### A table of net spin moment per atom and degree of spin polarisation near the Fermi level for crystals that contain vanadium

The values in the following table, the net spin moment per atom and degree of spin polarisation near the Fermi level of 17 crystals that contain vanadium, were obtained from LDA calculations in VASP 6.6.1. The geometries were taken from an earlier relaxation with PBE+D3(BJ), a method different from the one used here. The column with the mean atomic mass comes from the formula of each crystal, not from the calculations.

```
crystal,structure,mean atomic mass (u),net moment per atom (μB),degree of spin polarisation (%)
VPBr,P3m1,54,0.339,70
VS2,Imma,38,0.303,33
VSnTe4,P-3m1,113,0.240,54
ZrHfVSe6,P3m1,88,0.199,43
VSnSeS3,P3m1,57,0.170,66
HfVSe3S,P3m1,83,0.149,27
HfVSnTe6,P3m1,124,0.145,40
VAlTe2Se2,Pm,82,0.137,20
VBiSe4,P-6m2,96,0.134,25
ZrVSe2S2,Pm,61,0.133,44
NbVSe4,P-6m2,77,0.132,15
HfVPtSe6,P3m1,100,0.131,61
VBiSe2S2,P3m1,80,0.105,29
VAsSe2S2,P3m1,58,0.102,12
HfTaVSe6,P3m1,98,0.099,11
VPSe2S2,P3m1,51,0.068,1
VMo2Se3S3,P3m1,64,0.026,8
```

Of the crystals in the table, VPBr has the highest degree of spin polarisation near the Fermi level, at 70 %, while VPSe2S2 has the lowest, at 1 %. Crystals with a larger net spin moment per atom tend to have a higher degree of spin polarisation near the Fermi level as well. Not every pair fits, however. Compared with HfVPtSe6, HfVSe3S has the larger net spin moment per atom, 0.149 μB against 0.131 μB, and still its degree of spin polarisation near the Fermi level of 27 % is lower than the 61 % of HfVPtSe6. If we separate the 3 crystals that contain tin from the rest, their mean degree of spin polarisation near the Fermi level is 53 %, compared with 28 % for the rest.